Below are work function and density of states near the Fermi level for 17 films that contain cobalt. Every value is a calculated result. The calculations used LDA and were run in VASP. Before these calculations, the structures had been relaxed with PBEsol.

| crystal | crystal structure | film | work function (eV) | DOS within 0.2 eV of the Fermi level (states/eV per atom) |
|---|---|---|---|---|
| TaCo3(111) | Cu3Au type | 8.3 Å | 5.18 | 1.632 |
| FeCoRu(010) | – | 8 Å, Ru at the surface | 5.39 | 1.470 |
| VCo2Sn(110) | Heusler | 8.4 Å | 4.76 | 1.081 |
| ZrCo2Si2(100) | I4/mmm | 5.6 Å | 4.74 | 1.035 |
| FeCo(010) | Cmmm | 6.0 Å | 5.25 | 0.988 |
| CoB(001) | Pnma | 5.8 Å | 5.40 | 0.884 |
| ScCo2Si2(100) | I4/mmm | 5.6 Å | 4.70 | 0.772 |
| MnCdCoSi(110) | P4mm | 7.8 Å | 4.74 | 0.761 |
| HfCoNiSi2(100) | I-4m2 | 7.4 Å | 4.68 | 0.757 |
| Al2CoNi(001) | P2_1 | 13.7 Å | 4.69 | 0.696 |
| CoPtSiGe(110) | P4mm | 9.3 Å | 5.22 | 0.674 |
| CoW2B2(100) | Immm | 7.9 Å | 4.99 | 0.637 |
| CoNiSi2(100) | P2_1 | 8.8 Å | 5.20 | 0.560 |
| CoPdO2(11-20) | R-3m | 8.4 Å | 5.05 | 0.556 |
| Al2CoAg(110) | P4/mmm | 8.0 Å | 4.95 | 0.491 |
| CoSi2(111) | fluorite | 15.3 Å | 5.29 | 0.461 |
| Co2NiSi6(10-10) | P-3m1 | 13.1 Å | 5.10 | 0.369 |

In this table, the density of states near the Fermi level and the work function show no clear relation. The work function is largest for CoB(001) (5.40 eV) and smallest for HfCoNiSi2(100) (4.68 eV).